# Computed mean nearest-neighbour distance and maximum atomic spin moment of crystals that contain sulfur

This entry collects mean nearest-neighbour distance and maximum atomic spin moment of 9 crystals that contain sulfur, each obtained with PBE in GPAW 26.7.0.

```
crystal            mean nearest-neighbour distance (Å)  max. spin moment of an atom (μB)
MnHgSeS (P3m1)                                    2.49                              4.20
In2FeS4 (spinel)                                  2.43                              3.17
TiCrFe2S4 (P2/m)                                  2.42                              2.79
KFe2S6 (Fd-3m)                                    2.38                              1.77
NbV2MoS8 (Pmmm)                                   2.35                              0.58
Mn2ZnS4 (spinel)                                  2.33                              2.00
Cr2CuS4 (spinel)                                  2.31                              2.56
Mn4GeS8 (F-43m)                                   2.25                              1.00
CoNiRh4S8 (F-43m)                                 2.24                              0.90
```

A larger mean nearest-neighbour distance generally goes with a larger maximum atomic spin moment across these crystals. Compare KFe2S6 with Cr2CuS4: the mean nearest-neighbour distance is 2.38 Å against 2.31 Å, while the maximum atomic spin moment is 1.77 μB against 2.56 μB, so the maximum atomic spin moment of KFe2S6 is smaller despite its larger mean nearest-neighbour distance. The maximum atomic spin moment of MnHgSeS, 4.20 μB, is the largest maximum atomic spin moment listed, while that of NbV2MoS8, 0.58 μB, is the smallest maximum atomic spin moment.